Films that contain aluminium: electron affinity, ionisation energy and band gap

For 6 films that contain aluminium, VASP calculations at the optB86b-vdW level give the electron affinity, ionisation energy and band gap shown below. Before these calculations, each structure was relaxed with r2SCAN.

| crystal | crystal structure | film | electron affinity (eV) | ionisation energy (eV) | band gap (eV) |
|---|---|---|---|---|---|
| AlN(10-10) | wurtzite | 16.3 Å | 3.066 | 5.8 | 2.7 |
| AlGaPN(11-20) | P3m1 | 3.5 Å | 3.216 | 5.7 | 2.5 |
| GaAlN2(11-20) | R3m | 9.4 Å | 3.791 | 5.8 | 2.0 |
| AlGa2As3(11-20) | P3m1 | 10.0 Å | 4.381 | 5.2 | 0.8 |
| AlInP2(100) | P-4m2 | 6.0 Å | 4.946 | 5.4 | 0.5 |
| Al2BAsP2(100) | I-4m2 | 7.3 Å | 4.872 | 5.0 | 0.2 |

A larger electron affinity tends to go with a smaller band gap. Against this tendency, the electron affinity of AlInP2(100) exceeds that of Al2BAsP2(100) (4.946 eV against 4.872 eV), while its band gap is larger: 0.5 eV against 0.2 eV.

Mean band gap: 2.4 eV for the 3 crystals that contain nitrogen, 0.5 eV for the rest. The band gap is largest for AlN(10-10), at 2.7 eV, and smallest for Al2BAsP2(100), at 0.2 eV.